## Table of band gap, volume per atom and density for crystals that contain rubidium

For 9 crystals that contain rubidium, the band gap, volume per atom and density were calculated with r2SCAN using VASP and are given below. No calculation is involved in the mean atomic mass, which is given by the formula of each crystal.

```
crystal	structure	band gap (eV)	volume per atom (Å³)	density (g/cm³)	mean atomic mass (u)
Rb3Sr	Cu3Au type	0.000	82.6	1.7	86.0
Rb3Ag3Bi2	P-6m2	0.000	35.9	5.8	124.7
RbCdSb	P4/nmm	0.000	34.6	5.1	106.5
Cs3RbO2	R-3m	1.077	33.5	4.3	86.0
RbTl6Au4	P-6m2	0.000	26.7	11.9	190.9
CsRbO2	Pmmn	2.246	24.3	4.3	62.6
CsRbZrF6	P3m1	7.593	18.4	4.2	47.1
Rb3NbO8	I-42m	3.352	16.7	3.9	39.8
RbWO3	cubic perovskite	0.000	12.6	8.4	63.5
```

The largest volume per atom in the table is found for Rb3Sr (82.6 Å³), the smallest for RbWO3 (12.6 Å³). A larger volume per atom is in general accompanied by a higher mean atomic mass. One departure is seen for Rb3Sr, whose volume per atom of 82.6 Å³ is larger than the 26.7 Å³ of RbTl6Au4, while its mean atomic mass of 86.0 u is lower than the 190.9 u of RbTl6Au4.